The following table gathers 6 crystals of two elements. For each of them, the bulk modulus, net spin moment per atom and elastic constant C44 were obtained by calculation with r2SCAN in VASP 6.6.1.

| crystal | structure | bulk modulus (GPa) | net moment per atom (μB) | C44 (GPa) |
|---|---|---|---|---|
| AlFe3 | Cu3Au type | 171.20 | 1.80 | 138 |
| CrB2 | P6/mmm | 248.93 | 0.68 | 169 |
| EuO | rock salt | 108.44 | 3.49 | 53 |
| CrTe | rock salt | 64.99 | 2.00 | 24 |
| MnSe | zinc blende | 56.57 | 2.50 | 19 |
| MnAl2 | P4/mmm | 90.08 | 0.61 | 67 |

The bulk modulus tends to follow the elastic constant C44. Crystals whose elastic constant C44 is higher mostly show a higher bulk modulus, though not in every case. Compare MnAl2 with EuO. The elastic constant C44 is 67 GPa for MnAl2 and 53 GPa for EuO, so that of MnAl2 is higher. Even so, the bulk modulus of MnAl2, 90.08 GPa, is lower than that of EuO, 108.44 GPa.